Using SIESTA 5.4.2 and PBEsol+D3, we calculated the band gap and electron affinity of 10 films with (11-20) faces, and the table that follows lists them for each crystal. All calculations start from structures that were relaxed with PBE in a previous step.

| crystal | crystal structure | film | band gap (eV) | electron affinity (eV) |
|---|---|---|---|---|
| InAlN2(11-20) | R3m | 5.0 Å | 0.446 | 4.4 |
| ZnCdO2(11-20) | R3m | 6.9 Å | 1.025 | 4.5 |
| Zn3CdO4(11-20) | P3m1 | 8.4 Å | 1.068 | 4.6 |
| Zn2CdO3(11-20) | P3m1 | 6.7 Å | 1.151 | 4.7 |
| AlGa2AsP2(11-20) | P3m1 | 7.9 Å | 1.198 | 4.1 |
| AlIn2As2P(11-20) | P3m1 | 8.4 Å | 1.299 | 3.9 |
| AlIn2P3(11-20) | P3m1 | 8.2 Å | 1.424 | 3.9 |
| Mg2ZnCdO4(11-20) | P3m1 | 8.4 Å | 1.472 | 3.9 |
| Cd3Hg2SeS4(11-20) | R3m | 4.2 Å | 1.941 | 3.8 |
| MgZnO2(11-20) | P3m1 | 4.9 Å | 2.250 | 3.1 |

As for the electron affinity, the two ends of the range are marked by Zn2CdO3(11-20) with 4.7 eV and by MgZnO2(11-20) with 3.1 eV. On the whole, the electron affinity falls as the band gap rises: where the band gap is larger, the electron affinity is usually smaller.

You can see an exception in Zn2CdO3(11-20) and InAlN2(11-20): Zn2CdO3(11-20) has the larger band gap of the two, 1.151 eV compared with 0.446 eV, and still its electron affinity (4.7 eV) is larger than that of InAlN2(11-20) (4.4 eV). Grouping the crystals gives the following means for the electron affinity: 4.3 eV for the 5 that contain cadmium, and 3.9 eV for the remainder.